**A look at the electron affinity, minimum direct gap and ionisation energy of films with (010) faces**

What follows is a table of electron affinity, minimum direct gap and ionisation energy for 19 films with (010) faces, all of it calculated with PBE0@PBE in GPAW 26.7.0. Before these calculations, I had relaxed the crystal structures with r2SCAN.

```
crystal            crystal structure    film  electron affinity (eV)  minimum direct gap (eV)  ionisation energy (eV)
LaTaO4(010)                     P2/c  11.3 Å                   1.537                    6.814                     8.3
In2O3(010)                      Pbcn   5.5 Å                   5.238                    2.711                     7.9
RbK2Cl3(010)                    Immm   9.5 Å                   0.698                    6.839                     7.5
Nb2O5(010)                      Pmmn  19.3 Å                   3.509                    4.627                     7.4
Ta2O5(010)                      Cmmm  13.0 Å                   3.710                    4.505                     7.2
AlGa4InN6(010)                    Cm  14.7 Å                   3.603                    3.579                     7.2
Cd4PbS5(010)                    C2/m   3.9 Å                   3.113                    3.468                     6.6
BiSI(010)                       Pnma   6.3 Å                   3.487                    3.107                     6.6
Lu2Se3(010)                     Immm  11.0 Å                   3.377                    3.192                     6.5
Al2GaInN4(010)                    Cm   4.8 Å                   3.538                    2.947                     6.5
AlGaIn2P4(010)                    Cm   6.1 Å                   4.233                    2.048                     6.2
Cd2HgTe2S(010)                  Imm2   4.5 Å                   3.188                    2.885                     6.1
AlGaIn4N6(010)                    Cm   5.1 Å                   4.027                    1.978                     6.0
Al2GaInSbAs3(010)                 Cm   6.2 Å                   4.222                    1.742                     5.8
AlGaInAs3(010)                  Imm2   8.2 Å                   3.389                    2.516                     5.7
TlAgSe(010)                     Pnma  11.5 Å                   3.397                    2.238                     5.6
Pb3Se2S(010)                    Immm  12.1 Å                   2.842                    2.399                     5.2
Sn2Pb3S5(010)                   C2/m   5.8 Å                   2.212                    2.987                     5.2
Sr3P4(010)                      Fdd2  12.9 Å                   1.726                    2.231                     4.0
```

I see a general tendency for the ionisation energy to be higher when the minimum direct gap is larger. It is a tendency, not a law. The tendency does not hold for Sn2Pb3S5(010) compared with AlGaIn2P4(010). Although the minimum direct gap of Sn2Pb3S5(010) is larger (2.987 eV against 2.048 eV), its ionisation energy, 5.2 eV, is lower than the 6.2 eV of AlGaIn2P4(010). The largest minimum direct gap in the table belongs to RbK2Cl3(010), at 6.839 eV, and the smallest to Al2GaInSbAs3(010), at 1.742 eV. On average, the minimum direct gap is 4.664 eV for the 4 crystals that contain oxygen and 2.944 eV for the rest.